Crystals of three elements: Fermi velocity and density of states near the Fermi level

Below are the Fermi velocity and density of states near the Fermi level of 15 crystals of three elements, as calculated using WC in FLEUR. All structures were first relaxed at the r2SCAN level. The mean atomic mass column comes from the formula alone and involves no calculation.

```
crystal     structure  mean Fermi velocity (×10⁵ m/s)  mean atomic mass (u)  DOS within 0.2 eV of the Fermi level (states/eV per atom)
Li2InPd         F-43m                             8.8                  58.8                                                      0.372
GaInSe2        P4/mmm                             7.8                  85.6                                                      0.409
GaInTe2        P4/mmm                             7.7                 109.9                                                      0.460
TiNbN2           R-3m                             7.1                  42.2                                                      0.430
SrCuO2         P4/mmm                             6.7                  45.8                                                      0.180
LiMgH2         P4/mmm                             6.5                   8.3                                                      0.210
GaInSe2          R-3m                             5.8                  85.6                                                      0.273
HfTiC2         P4/mmm                             5.3                  62.6                                                      0.153
VWB2             Amm2                             4.7                  64.1                                                      0.448
NbAl2Ru         I-4m2                             3.6                  62.0                                                      0.547
Ti2AlCu          Pmmm                             3.1                  46.6                                                      0.987
CuRuMo2          P4mm                             2.5                  89.1                                                      1.032
TiNbN2          P-6m2                             2.4                  42.2                                                      0.637
ZnCuO2           P3m1                             2.1                  40.2                                                      0.687
LaPdSn   half-Heusler                             1.9                 121.3                                                      1.727
```

The data suggest that the Fermi velocity is generally lower for crystals with a higher density of states near the Fermi level. GaInSe2 (P4/mmm) and HfTiC2 are an exception: the density of states near the Fermi level of GaInSe2 (P4/mmm) is higher (0.409 states/eV per atom against 0.153 states/eV per atom), but its Fermi velocity of 7.8 ×10⁵ m/s is higher than that of HfTiC2 (5.3 ×10⁵ m/s).